# Crystals of three elements: band gap on the k-point mesh and formation energy

For 17 crystals of three elements we calculated the band gap on the k-point mesh and formation energy with PBE+U, using VASP, and the results are collected in the following table. Gaps under 0.1 eV are given as zero.

```
crystal            gap on the k-point mesh (eV)  formation energy (eV/atom)
InFeF6 (P4_2nm)                             4.0                       -2.72
Mn3CoF8 (P-4)                               3.8                       -2.78
CaMn2F8 (I422)                              3.3                       -3.13
CdFe4O7 (C2/c)                              2.8                       -1.61
MnI3O9 (P2_1)                               1.2                       -1.03
K2V4O9 (C2/m)                               0.9                       -2.45
MnZn2O3 (Immm)                              0.4                       -1.74
MnCr4O10 (C2/m)                             0.0                       -1.85
Gd2W3Si4 (P2_1/c)                           0.0                       -0.48
GdCo2Sn4 (Pnma)                             0.0                       -0.28
EuIr3Ge7 (R-3c)                             0.0                       -0.41
Gd2InAg2 (P4/mbm)                           0.0                       -0.36
EuNi2Ge4 (Fddd)                             0.0                       -0.24
Gd4Pd4Ge3 (C2/c)                            0.0                       -0.87
FeNi5O8 (R-3m)                              0.0                       -1.16
Mn2SbO5 (P-1)                               0.0                       -1.74
V7HgO12 (C2/m)                              0.0                       -2.18
```

EuNi2Ge4 has the highest formation energy here, -0.24 eV/atom, while CaMn2F8 has the lowest formation energy, -3.13 eV/atom. Crystals with a larger band gap on the k-point mesh mostly have a lower formation energy. MnI3O9 and V7HgO12 go against this. Although MnI3O9 has the larger band gap on the k-point mesh of the two, 1.2 eV against 0.0 eV, its formation energy is higher, -1.03 eV/atom against -2.18 eV/atom. The mean formation energy is -2.88 eV/atom for the 3 crystals that contain fluorine and -1.17 eV/atom for those that do not.